Calculated volume per atom, maximum atomic spin moment and formation energy of crystals of four elements

For 9 crystals of four elements, the volume per atom, maximum atomic spin moment and formation energy were calculated with PBE in VASP. The values are given below. Unlike the other columns, the mean atomic mass is fixed by the formula. Calculations like these leave open whether all of the crystals can be made, and some of them exist only on paper.

```json
[
  {"crystal": "Ti2NbPbO6", "structure": "R32", "volume per atom (Å³)": 12.0, "max. spin moment of an atom (μB)": 0.26, "formation energy (eV/atom)": -2.20, "mean atomic mass (u)": 49},
  {"crystal": "Ti2TaNbO8", "structure": "C222", "volume per atom (Å³)": 12.6, "max. spin moment of an atom (μB)": 0.53, "formation energy (eV/atom)": -2.83, "mean atomic mass (u)": 41},
  {"crystal": "LaInCo3Ni2", "structure": "P6_3/mmc", "volume per atom (Å³)": 15.2, "max. spin moment of an atom (μB)": 1.40, "formation energy (eV/atom)": -0.16, "mean atomic mass (u)": 78},
  {"crystal": "TaNb2Fe3Si3", "structure": "Ima2", "volume per atom (Å³)": 13.7, "max. spin moment of an atom (μB)": 1.51, "formation energy (eV/atom)": -0.58, "mean atomic mass (u)": 69},
  {"crystal": "Co2Ni6Pd3Pt", "structure": "Pmm2", "volume per atom (Å³)": 12.5, "max. spin moment of an atom (μB)": 1.94, "formation energy (eV/atom)": 0.02, "mean atomic mass (u)": 82},
  {"crystal": "Y3Fe3SiGe2", "structure": "P6_3/mmc", "volume per atom (Å³)": 18.8, "max. spin moment of an atom (μB)": 1.99, "formation energy (eV/atom)": -0.44, "mean atomic mass (u)": 68},
  {"crystal": "SrFeSO", "structure": "Pmmm", "volume per atom (Å³)": 18.7, "max. spin moment of an atom (μB)": 2.93, "formation energy (eV/atom)": -1.30, "mean atomic mass (u)": 48},
  {"crystal": "FeNiPdPt", "structure": "Pmm2", "volume per atom (Å³)": 13.6, "max. spin moment of an atom (μB)": 3.15, "formation energy (eV/atom)": -0.13, "mean atomic mass (u)": 104},
  {"crystal": "ScMnBi2O6", "structure": "R3", "volume per atom (Å³)": 13.4, "max. spin moment of an atom (μB)": 3.61, "formation energy (eV/atom)": -1.86, "mean atomic mass (u)": 61}
]
```

- The highest formation energy in the table is found for Co2Ni6Pd3Pt (0.02 eV/atom), the lowest for Ti2TaNbO8 (-2.83 eV/atom).
- A tendency is seen for the formation energy to be higher in crystals whose mean atomic mass is higher.
- Against the tendency, the formation energy of Ti2NbPbO6 is lower than that of SrFeSO (-2.20 eV/atom against -1.30 eV/atom), although Ti2NbPbO6 has the higher mean atomic mass (49 u against 48 u).
- A mean formation energy of -2.05 eV/atom is found for the 4 crystals that contain oxygen, against -0.26 eV/atom for the rest.